**Calculated defect formation energy, outward shift of the neighbours and maximum shift of a host atom for point defects in crystals that contain gallium**

For 9 point defects in crystals that contain gallium, the table gives the defect formation energy, outward shift of the neighbours and maximum shift of a host atom as calculated with MACE-MPA-0+D3(BJ) using MACE.

| crystal | crystal structure | defect | defect formation energy (eV) | mean outward shift of neighbours (Å) | max. shift of a host atom (Å) |
|---|---|---|---|---|---|
| AlGaSbAs | R3m | As-on-Ga antisite, +0.8% biaxial strain in the (0001) plane, cell of 28 atoms | 1.2 | 0.06 | 0.07 |
| Ga3InSe4 | P2_1/m | Ga vacancy (site 2 of 3), cell of 31 atoms | 2.6 | -0.41 | 0.85 |
| AlGa5As6 | C222 | As vacancy (next to 4 Ga), cell of 23 atoms | 2.8 | -0.44 | 0.49 |
| Ga3InSe3S | P3m1 | Se-on-S antisite, cell of 32 atoms | 0.1 | 0.04 | 0.04 |
| Ga3InSeS3 | P3m1 | In-on-Ga antisite (site 1 of 3), cell of 32 atoms | 0.3 | 0.13 | 0.15 |
| GaIn3As3P | R3m | Ga vacancy, cell of 31 atoms | 2.4 | -0.15 | 0.56 |
| Al2Ga4AsP5 | Pmm2 | Ga-on-P antisite (site 5 of 5), cell of 48 atoms | 2.0 | 0.07 | 0.12 |
| GaAlP2 | R3m | P vacancy (next to 3 Al and 1 Ga), cell of 27 atoms | 3.1 | -0.37 | 0.55 |
| GaInO3 | R-3 | Ga-on-In antisite, cell of 40 atoms | -0.4 | -0.12 | 0.16 |

A larger outward shift of the neighbours mostly goes with a smaller maximum shift of a host atom. The In-on-Ga antisite in Ga3InSeS3 runs against this: its outward shift of the neighbours is larger than that of the Se-on-S antisite in Ga3InSe3S (0.13 Å against 0.04 Å), yet its maximum shift of a host atom is larger (0.15 Å against 0.04 Å). Likewise, the Ga vacancy in GaIn3As3P does not follow the tendency relative to the As vacancy in AlGa5As6. Its outward shift of the neighbours is larger (-0.15 Å against -0.44 Å), and its maximum shift of a host atom is nevertheless larger (0.56 Å against 0.49 Å). At 0.13 Å, the outward shift of the neighbours of the In-on-Ga antisite in Ga3InSeS3 is the largest in the table. That of the As vacancy in AlGa5As6, at -0.44 Å, is the smallest.

Each defect is neutral, and its energy is for atoms exchanged with the pure elements.